### Data set: minimum optical phonon frequency and Young's modulus of crystals that contain nitrogen

The table below gives calculated minimum optical phonon frequency and Young's modulus for 11 crystals that contain nitrogen, obtained with PET-MAD-S 1.6 as implemented in UPET 0.3.1.

```
crystal    structure  min. optical phonon at Γ (cm⁻¹)  Young's modulus (GPa)
Ti3Nb2N5        R-3m                            107.6                    326
ScAl2GaN4       P2/m                            154.2                    424
Ta2V3CN4      I4/mmm                             35.6                    365
VMo3N4          P2/m                           -220.3                    436
HfNb2WN4        Pmm2                            119.3                    427
Ta2Nb2CN3         Cm                            115.5                    338
SiGe5N8        F-43m                            152.8                    448
Ta2V3CN4          Cm                            146.3                    548
Ga3In5N8        Cmm2                             96.8                    184
Zr8CN7          C2/m                            118.9                    344
Ta2Nb3N5       P-6m2                             86.5                    514
```

No consistent link between minimum optical phonon frequency and Young's modulus is apparent in these data. Of the crystals in the table, 3 contain vanadium. Their mean minimum optical phonon frequency is -12.8 cm⁻¹, whereas the others average 119.0 cm⁻¹. At 154.2 cm⁻¹, the minimum optical phonon frequency of ScAl2GaN4 is the highest in the table, whereas that of VMo3N4, at -220.3 cm⁻¹, is the lowest. Negative values in the table of phonon frequencies denote imaginary frequencies, which indicate that the structure is not stable in this form.